Computed band gaps of crystals that contain strontium

Below you will find band gaps of 12 crystals that contain strontium. The numbers come from PBE0@PBE calculations run in GPAW. The crystal structures had been relaxed beforehand with r2SCAN. The mean atomic mass in the table is not a calculated result. It follows directly from the formula.

| crystal | band gap (eV) | mean atomic mass (u) |
|---|---|---|
| SrH2 (fluorite) | 2.530 | 30 |
| SrCa3Zn2N4 (Amm2) | 2.414 | 39 |
| SrCaSn2O6 (P4/mmm) | 4.005 | 46 |
| Sr2ZrSnO6 (I4/m) | 6.793 | 48 |
| SrSnO3 (cubic perovskite) | 3.855 | 51 |
| BaSrZrSnO6 (P4_2/mmc) | 6.870 | 53 |
| Sr3P4 (Fdd2) | 2.175 | 55 |
| SrBrF (P4/nmm) | 7.145 | 62 |
| Sr2Si (antifluorite) | 1.435 | 68 |
| SrSe (rock salt) | 3.865 | 83 |
| Sr3Si2Sb4 (C2/c) | 1.653 | 90 |
| SrTe (rock salt) | 3.201 | 108 |

There is no obvious pattern connecting band gap with mean atomic mass in the table. Look at SrSnO3 and SrSe: with band gap at 3.855 eV and 3.865 eV they are close, yet the mean atomic mass is 51 u for one and 83 u for the other.